Table: distance to the site's neighbours, maximum gap near the Fermi level and change in volume per atom for zinc-doped crystals that contain nitrogen

Below are 9 zinc-doped crystals that contain nitrogen with their distance to the site's neighbours, maximum gap near the Fermi level and change in volume per atom, as calculated in the unnamed code with PBE.

\begin{tabular}{lrrrrr}
\hline
crystal & crystal structure & defect & mean distance to neighbours (Å) & max. gap near the Fermi level (eV) & change in volume (\%) \\
\hline
Sc3InN4 & P4/mmm & Zn-doped, cell of 32 atoms & 2.28 & 0.3 & -1.30 \\
YGa2N3 & P3m1 & Zn-doped, cell of 24 atoms & 2.10 & 1.0 & 0.50 \\
ScInN2 & R-3m & Zn-doped, cell of 32 atoms & 2.32 & 1.1 & -1.10 \\
YAlInN3 & P3m1 & Zn-doped, cell of 54 atoms & 2.30 & 1.7 & 0.68 \\
ScAlInN3 & Cc & Zn-doped, cell of 36 atoms & 2.03 & 2.0 & 0.87 \\
GaAlN2 & P3m1 & Zn-doped, cell of 32 atoms & 2.01 & 2.4 & 0.26 \\
Li2PNO6 & R32 & Zn-doped, cell of 40 atoms & 2.16 & 2.6 & -0.75 \\
Al3BN4 & Cmc2\_1 & Zn-doped, cell of 48 atoms & 1.99 & 3.5 & 0.51 \\
AlGaB4N6 & Cm & Zn-doped, cell of 72 atoms & 1.89 & 4.0 & 0.21 \\
\hline
\end{tabular}

On the whole, the maximum gap near the Fermi level and the distance to the site's neighbours move in opposite directions: a larger maximum gap near the Fermi level tends to come with a smaller distance to the site's neighbours. Zn-doped ScInN2 and Zn-doped Sc3InN4 go the other way. Although the maximum gap near the Fermi level of Zn-doped ScInN2 (1.1 eV) is larger than that of Zn-doped Sc3InN4 (0.3 eV), the distance to the site's neighbours of Zn-doped ScInN2 (2.32 Å) is larger than that of Zn-doped Sc3InN4 (2.28 Å).

Of all crystals in the table, Zn-doped AlGaB4N6 has the largest maximum gap near the Fermi level (4.0 eV) and Zn-doped Sc3InN4 the smallest maximum gap near the Fermi level (0.3 eV). Averaged over the 5 crystals that contain aluminium, the maximum gap near the Fermi level is 2.7 eV. For the rest it is 1.2 eV.